For 10 crystals that contain antimony, we calculated minimum direct gaps with r2SCAN+rVV10, using VASP. The results are given in the following table. The crystal structures used here had been relaxed beforehand with r2SCAN. The mean atomic mass requires no calculation of the crystal. It is obtained from the formula alone.

| crystal | mean atomic mass (u) | minimum direct gap (eV) |
|---|---|---|
| Li3SbO4 (P-43n) | 25.82 | 3.025 |
| Na3SbO4 (P-43n) | 31.84 | 2.931 |
| K3SbO4 (P-43n) | 37.88 | 3.283 |
| Al2Ga2SbP3 (Amm2) | 51.01 | 0.513 |
| CsLaSb2O7 (P4/mmm) | 57.03 | 0.802 |
| AlIn2SbP2 (Imm2) | 73.39 | 0.663 |
| TlSbO3 (R-3) | 74.83 | 2.895 |
| Al2Ga3Sb5 (Imm2) | 87.19 | 0.928 |
| AlIn2SbAs2 (I-4m2) | 88.04 | 0.428 |
| GaSb (wurtzite) | 95.74 | 0.384 |

The minimum direct gap ranges from 0.384 eV for GaSb to 3.283 eV for K3SbO4. The mean atomic mass and the minimum direct gap tend to move in opposite directions: a higher mean atomic mass usually comes with a smaller minimum direct gap.

An exception is found in TlSbO3 and Al2Ga2SbP3. The mean atomic mass is 74.83 u for TlSbO3 and 51.01 u for Al2Ga2SbP3, so TlSbO3 has the higher mean atomic mass, while its minimum direct gap, 2.895 eV, is larger than that of Al2Ga2SbP3, 0.513 eV. The comparison of Al2Ga3Sb5 with AlIn2SbP2 also runs against the tendency. Although the mean atomic mass of Al2Ga3Sb5 is higher (87.19 u against 73.39 u), its minimum direct gap of 0.928 eV is larger than the 0.663 eV found for AlIn2SbP2. For Li3SbO4 3.025 eV, Na3SbO4 2.931 eV, K3SbO4 3.283 eV, where a single element is exchanged for heavier members of its group, the minimum direct gap shows no steady trend. Although AlIn2SbP2 and TlSbO3 are very close in mean atomic mass, at 73.39 u and 74.83 u, their values of the minimum direct gap, 0.663 eV and 2.895 eV, are clearly apart.

Not every crystal considered here is necessarily one that can be made. The calculations do not decide this, and some of the structures exist only on paper.